## Calculated net spin moments per atom of crystals of space group P-3m1

The table lists 6 crystals of space group P-3m1 with their net spin moments per atom, calculated with LDA (VWN) in FLEUR. The calculations used structures previously relaxed with PBEsol. The column of mean atomic mass was obtained from the formula alone.

| crystal | mean atomic mass (u) | net moment per atom (μB) |
|---|---|---|
| EuCd2As2 | 105.3 | 1.39 |
| MnCr2Sb3 | 87.4 | 1.29 |
| SrMn2As2 | 69.5 | 0.89 |
| CoIr | 125.6 | 0.77 |
| Fe2Si | 46.6 | 0.65 |
| Li2MnN2 | 19.4 | 0.59 |

Crystals with a larger net spin moment per atom mostly have a higher mean atomic mass as well. An exception is MnCr2Sb3: its net spin moment per atom is larger than that of CoIr (1.29 μB against 0.77 μB), yet its mean atomic mass is lower (87.4 u against 125.6 u). The net spin moment per atom of EuCd2As2, 1.39 μB, is the largest net spin moment per atom in the table. At the other end stands Li2MnN2 with 0.59 μB.